### Computed density and volume per atom for a set of crystals that contain indium

Listed below are the density and volume per atom of 9 crystals that contain indium, each of them calculated at the PBEsol level with Quantum ESPRESSO 7.5.

| crystal | structure | density (g/cm³) | volume per atom (Å³) |
|---|---|---|---|
| InCuSnO4 | Pmc2_1 | 7.239 | 11.83 |
| Li3InSe2 | Cmme | 2.790 | 29.12 |
| ZnIn | CsCl type | 7.430 | 20.14 |
| LiTaNbInN4 | I-4m2 | 8.890 | 10.55 |
| In7SbAs6 | I-4m2 | 5.611 | 29.06 |
| In5P3N2 | Imm2 | 5.527 | 20.88 |
| In5Sb2As3 | C2 | 5.656 | 30.60 |
| InCuSe2 | P3m1 | 5.827 | 23.96 |
| In3Sb2As | I-4m2 | 5.652 | 32.46 |

The largest volume per atom in the table is found for In3Sb2As, namely 32.46 Å³, and the smallest for LiTaNbInN4, namely 10.55 Å³. In most cases, a crystal whose density is higher than that of another has the smaller volume per atom of the two, though some pairs depart from this pattern. The comparison between In5Sb2As3 and In5P3N2 does not fit this picture. The density of In5Sb2As3 is 5.656 g/cm³, higher than the 5.527 g/cm³ of In5P3N2, but the volume per atom of In5Sb2As3 is larger, at 30.60 Å³ compared with 20.88 Å³. The comparison of In3Sb2As with Li3InSe2 gives a further exception. Here the higher density belongs to In3Sb2As (5.652 g/cm³, against 2.790 g/cm³ for Li3InSe2), while the volume per atom of In3Sb2As, at 32.46 Å³, is larger than the 29.12 Å³ found for Li3InSe2. In In3Sb2As, the atoms take up more room than in Li3InSe2, yet In3Sb2As is the denser of the two. The explanation lies in the mean atomic mass, which amounts to 110.48 u in In3Sb2As as against 48.93 u in Li3InSe2. Taken as a group, the 3 crystals that contain antimony show a mean volume per atom of 30.71 Å³, compared with 19.41 Å³ for the others.